## Density and mean nearest-neighbour distance across crystals that contain copper

We calculated density and mean nearest-neighbour distance for 7 crystals that contain copper with PBE, using VASP. The table gives the results. The mean atomic mass column follows directly from each formula and was not calculated.

```
crystal     structure  mean atomic mass (u)  density (g/cm³)  mean nearest-neighbour distance (Å)
CuPSe2            R3m                  63.1            4.639                                2.359
Al4NiCu2Ru       Cmmm                  49.3            6.278                                2.550
KCuTeN2         P-4m2                  51.7            4.286                                2.364
ZrNiCu          P-62m                  71.2            7.812                                2.549
MgCuO2             Cm                  30.0            4.144                                1.971
In3Cu3AgSn       Pmm2                  95.2            8.167                                2.696
SrCu2PbSe4       Ama2                  92.2            5.881                                2.583
```

- The mean nearest-neighbour distance is largest for In3Cu3AgSn, at 2.696 Å, and smallest for MgCuO2, at 1.971 Å.
- Crystals with a higher density mostly have a larger mean nearest-neighbour distance.
- The trend does not hold for ZrNiCu and SrCu2PbSe4. With 7.812 g/cm³ against 5.881 g/cm³, the density of ZrNiCu is higher, while its mean nearest-neighbour distance, 2.549 Å against 2.583 Å, is smaller.